Summary of densities of states near the Fermi level for crystals that contain tantalum

The densities of states near the Fermi level of 13 crystals that contain tantalum were calculated with VASP 6.6.1 at the PBE+rVV10L level and are collected in the table. Relaxation of the structures had been done with PBEsol ahead of these runs. The mean atomic mass is not a calculated result but follows from the formula.

| crystal | structure | mean atomic mass (u) | DOS within 0.2 eV of the Fermi level (states/eV per atom) |
|---|---|---|---|
| Hf2TaNbGe4 | Pmmm | 115.17 | 0.47 |
| TaFeGe | P-62m | 103.14 | 0.77 |
| Ta2W3CN4 | Cm | 98.15 | 0.35 |
| TaNbN | P4/nmm | 95.95 | 0.54 |
| ScTaGa2As2 | F222 | 85.87 | 0.40 |
| Hf2TaNbC4 | Pmmm | 84.86 | 0.40 |
| HfTaNbSi6 | P2 | 68.98 | 0.22 |
| HfTaVSi6 | P2 | 64.32 | 0.27 |
| ZrTi2TaSi4 | Pmmm | 60.03 | 0.57 |
| Ta2V3CN4 | Cm | 58.28 | 0.46 |
| Ti3Ta2CN4 | Cm | 57.35 | 0.58 |
| TaAlS4 | Cmmm | 56.03 | 0.16 |
| TiTaO4 | Cmmm | 48.80 | 0.52 |

The values give no clear sign that mean atomic mass and density of states near the Fermi level are connected in this set. Of these crystals, TaFeGe has the highest density of states near the Fermi level, at 0.77 states/eV per atom, whilst TaAlS4 has the lowest density of states near the Fermi level, at 0.16 states/eV per atom.